We calculated the formation energy, density and mean nearest-neighbour distance of 7 crystals of space group Cm with MACE-MPA-0, using MACE, and the results are collected in the following table. Only the mean atomic mass is taken directly from the formula rather than from the calculations.

```
crystal      formation energy (eV/atom)  density (g/cm³)  mean atomic mass (u)  mean nearest-neighbour distance (Å)
MgAu2SiSe3S                       -0.42             6.00                 89.41                               2.3334
Al3AsP2                           -0.58             2.81                 36.30                               2.3909
Al2Ga3InAs6                       -0.36             4.67                 68.96                               2.4903
Al4SbAs3                          -0.38             3.80                 56.81                               2.4978
Al6AsP5                           -0.31             2.53                 32.64                               2.3221
Ga5InN6                           -0.42             6.17                 45.62                               1.9718
Ge2BiSb3Te8                       -0.03             6.68                124.31                               2.9848
```

The data suggest that the density is generally higher in crystals whose mean atomic mass is higher. One departure from the trend involves Al2Ga3InAs6 and Ga5InN6: Al2Ga3InAs6 has the higher mean atomic mass of the two (68.96 u versus 45.62 u) but the lower density (4.67 g/cm³ versus 6.17 g/cm³). That Al2Ga3InAs6 is less dense than Ga5InN6 while having heavier atoms is explained by the volume per atom, which is 24.53 Å³ for Al2Ga3InAs6 against 12.29 Å³ for Ga5InN6. Because density is the mean atomic mass over the volume per atom, the larger volume fully accounts for the result.

Whether each of these crystals can actually be prepared lies outside the scope of such calculations, and several of them are known only as hypothetical structures.